Using SIESTA with PBEsol, the densities of states near the Fermi level were calculated for 15 crystals that contain cobalt. The table below shows what came out. Before these calculations, the crystal structures had been relaxed with r2SCAN. Unlike the other columns, the mean atomic mass needs no calculation of this kind. We can work it out from the formula alone.

<table>
<tr><th>crystal</th><th>mean atomic mass (u)</th><th>DOS within 0.2 eV of the Fermi level (states/eV per atom)</th></tr>
<tr><td>Ta5CoMo4 (P4/mmm)</td><td>134.7</td><td>0.69</td></tr>
<tr><td>LaGa2Co (Cmcm)</td><td>84.3</td><td>0.99</td></tr>
<tr><td>Co6WMo (P-6m2)</td><td>79.2</td><td>0.90</td></tr>
<tr><td>CoNi2W2Si4 (P3m1)</td><td>72.9</td><td>0.33</td></tr>
<tr><td>MnInCo2 (Heusler)</td><td>71.9</td><td>1.08</td></tr>
<tr><td>HfCoNiSi2 (I-4m2)</td><td>70.5</td><td>0.75</td></tr>
<tr><td>Nb3Co3Si2GeSn (Pm)</td><td>70.3</td><td>0.84</td></tr>
<tr><td>TiCo6Mo (P-6m2)</td><td>62.2</td><td>0.95</td></tr>
<tr><td>Ba2CoMoO6 (Fm-3m)</td><td>52.6</td><td>0.44</td></tr>
<tr><td>Co2NiPtB4 (Pm)</td><td>51.9</td><td>0.52</td></tr>
<tr><td>Co3Si (P6_3/mmc)</td><td>51.2</td><td>1.15</td></tr>
<tr><td>Ti3Co3Si2Ge (P-6)</td><td>49.9</td><td>0.77</td></tr>
<tr><td>Co2Si (P6_3/mmc)</td><td>48.7</td><td>0.90</td></tr>
<tr><td>Co2MoB4 (Immm)</td><td>36.7</td><td>0.27</td></tr>
<tr><td>CoNiB2 (P2_1/m)</td><td>34.8</td><td>0.47</td></tr>
</table>

The density of states near the Fermi level spans a range from 0.27 states/eV per atom for Co2MoB4 up to 1.15 states/eV per atom for Co3Si. These are the lowest and highest values in the table. If we compare the mean atomic mass with the density of states near the Fermi level, no clear pattern appears. Knowing one of them here does not tell us much about the other. It is instructive to compare CoNi2W2Si4 with MnInCo2. Their mean atomic mass is almost the same (72.9 u and 71.9 u), yet the density of states near the Fermi level is 0.33 states/eV per atom for CoNi2W2Si4 and 1.08 states/eV per atom for MnInCo2. On average, the density of states near the Fermi level is 0.42 states/eV per atom for the 3 crystals that contain boron and 0.82 states/eV per atom for all the others.